For 12 crystals of space group P3, we calculated the formation energy, density and lattice parameter a with PBE in CP2K, and the results are gathered in the table below.

| crystal | formation energy (eV/atom) | density (g/cm³) | a (Å) |
|---|---|---|---|
| WSi2GeO8 | −1.912 | 3.312 | 5.22 |
| Si2GeSnO8 | −1.985 | 2.854 | 5.23 |
| Zr2HfW3N6 | −1.117 | 11.810 | 5.26 |
| Si2GePbO8 | −1.787 | 3.424 | 5.26 |
| HfSiGe2O8 | −2.193 | 3.433 | 5.30 |
| HfSi2GeO8 | −2.540 | 3.169 | 5.32 |
| ZrSi2GeO8 | −2.487 | 2.514 | 5.32 |
| ZrSiGe2O8 | −2.167 | 2.756 | 5.34 |
| Pd6SiGe2 | −0.525 | 9.764 | 6.69 |
| Zn6Te4SeS | −0.557 | 5.174 | 7.34 |
| Cd6Te4SeS | −0.503 | 5.308 | 7.91 |
| LaYBr3Cl3 | −2.234 | 4.146 | 7.94 |

There is a general tendency for the density to be higher in crystals whose formation energy is higher. Not every pair follows this. Although WSi2GeO8 has a higher formation energy than LaYBr3Cl3 (−1.912 eV/atom against −2.234 eV/atom), its density is lower (3.312 g/cm³ against 4.146 g/cm³). A similar case involves Si2GeSnO8 and HfSiGe2O8. Comparing the two, Si2GeSnO8 has the higher formation energy at −1.985 eV/atom, whereas HfSiGe2O8 has −2.193 eV/atom. Even so, the density of Si2GeSnO8 is lower than that of HfSiGe2O8, 2.854 g/cm³ against 3.433 g/cm³. Calculations of this kind do not tell us whether all of these crystals can actually be made. Some of them exist only on paper.